The table below lists the maximum atomic spin moment, maximum shift of a host atom and density of states near the Fermi level of 11 point defects in crystals that contain iron, as calculated with PBEsol in VASP.

\begin{tabular}{lrrrrr}
\hline
crystal & crystal structure & defect & max. spin moment of an atom (μB) & max. shift of a host atom (Å) & DOS within 0.4 eV of the Fermi level (states/eV per atom) \\
\hline
GaFe2Co3 & P4/mmm & Ga-on-Fe antisite, cell of 24 atoms & 2.736 & 0.04 & 0.578 \\
FeRu2Sn & Heusler & Fe-on-Ru antisite, cell of 32 atoms & 3.063 & 0.06 & 0.746 \\
Fe3Pt & Cu3Au type & Fe vacancy (site 1 of 2), cell of 31 atoms & 2.678 & 0.13 & 1.132 \\
Fe3N & P6\_322 & C interstitial, cell of 25 atoms & 2.009 & 0.08 & 0.954 \\
MnFeNi6 & Fm-3m & Ni-on-Fe antisite, cell of 32 atoms & 3.147 & 0.00 & 1.004 \\
Fe3CoB4 & Amm2 & C interstitial, cell of 25 atoms & 0.810 & 0.23 & 0.636 \\
AlFeCo2 & Heusler & Al vacancy, cell of 31 atoms & 2.671 & 0.07 & 0.493 \\
Fe7Co & Im-3m & Fe vacancy (next to 8 Fe), cell of 31 atoms & 2.467 & 0.07 & 0.884 \\
VFe2Sn & Heusler & Sn-on-Fe antisite, cell of 32 atoms & 1.222 & 0.15 & 0.976 \\
FeCo2NiB4 & Amm2 & B vacancy (next to 2 B, 3 Co, 2 Fe and 2 Ni), cell of 23 atoms & 0.599 & 0.08 & 0.637 \\
GdScFe4 & F-43m & Gd-on-Sc antisite, cell of 24 atoms & 6.647 & 0.04 & 1.076 \\
\hline
\end{tabular}

Among these crystals, the C interstitial in Fe3CoB4 has the largest maximum shift of a host atom and the Ni-on-Fe antisite in MnFeNi6 the smallest. In most cases, the crystals whose maximum shift of a host atom is larger are those whose maximum atomic spin moment is smaller. Consider, as a counterexample, the Fe vacancy in Fe3Pt and the Fe vacancy in Fe7Co. The maximum shift of a host atom is 0.13 Å for the Fe vacancy in Fe3Pt and 0.07 Å for the Fe vacancy in Fe7Co, whereas the maximum atomic spin moment is 2.678 μB and 2.467 μB, so the maximum atomic spin moment of the Fe vacancy in Fe3Pt is larger despite its larger maximum shift of a host atom.